Elastic constant C12, Poisson's ratio, formation energy and elastic constant C11 of crystals that contain tellurium

The elastic constant C12, Poisson's ratio, formation energy and elastic constant C11 given here for 9 crystals that contain tellurium are results of PBE calculations carried out with the unnamed code.

```
crystal,structure,C12 (GPa),Poisson's ratio,formation energy (eV/atom),C11 (GPa)
Ge4TeSe3,R3m,23.9,0.24,-0.180,86.1
MnSn3Te4,Pm-3m,7.7,0.25,-0.179,114.1
ZnSn3Te4,Pm-3m,8.2,0.25,-0.223,109.8
Pb3Te2S,P-3m1,22.7,0.26,-0.441,73.6
SrSn3Te4,Pm-3m,7.0,0.26,-0.637,101.1
NaSc2HgTe4,P4/mmm,24.4,0.31,-0.802,101.5
Zn3Hg3TeSe3S2,P31m,37.6,0.33,-0.398,70.5
MgHgTeSe,R3m,30.0,0.34,-0.627,63.0
Mg6TeSe5,P3m1,34.7,0.34,-1.185,64.4
```

Where the formation energy is higher, the Poisson's ratio is usually lower. An exception is Zn3Hg3TeSe3S2: its formation energy is higher than that of SrSn3Te4 (-0.398 eV/atom against -0.637 eV/atom), yet its Poisson's ratio is higher (0.33 against 0.26). Despite almost equal values of formation energy, -0.637 eV/atom for SrSn3Te4 and -0.627 eV/atom for MgHgTeSe, the Poisson's ratio is 0.26 for the one and 0.34 for the other. The formation energy ranges from -1.185 eV/atom for Mg6TeSe5 to -0.179 eV/atom for MnSn3Te4.